### Band gap and mean nearest-neighbour distance for a set of crystals that contain sodium

Calculations with LAK, carried out in VASP, give the band gap and mean nearest-neighbour distance of the 8 crystals that contain sodium listed below.

| crystal | band gap (eV) | mean nearest-neighbour distance (Å) |
|---|---|---|
| Na2WO4 (spinel) | 5.6 | 1.9610 |
| NaYO2 (R-3m) | 5.2 | 2.3579 |
| Na2IBr (P4/mmm) | 4.7 | 3.0867 |
| NaAgCl2 (R-3m) | 3.3 | 2.8019 |
| Na2Se (antifluorite) | 3.0 | 2.9101 |
| NaZnAs (half-Heusler) | 0.7 | 2.7338 |
| Na2Pt (P6_3/mmc) | 0.3 | 2.9277 |
| Na3Bi (P6_3/mmc) | 0.0 | 3.2066 |

In most cases, a crystal with a larger mean nearest-neighbour distance has a smaller band gap. Compared with NaZnAs, Na2IBr has the larger mean nearest-neighbour distance (3.0867 Å against 2.7338 Å). Even so, its band gap is larger: 4.7 eV against 0.7 eV.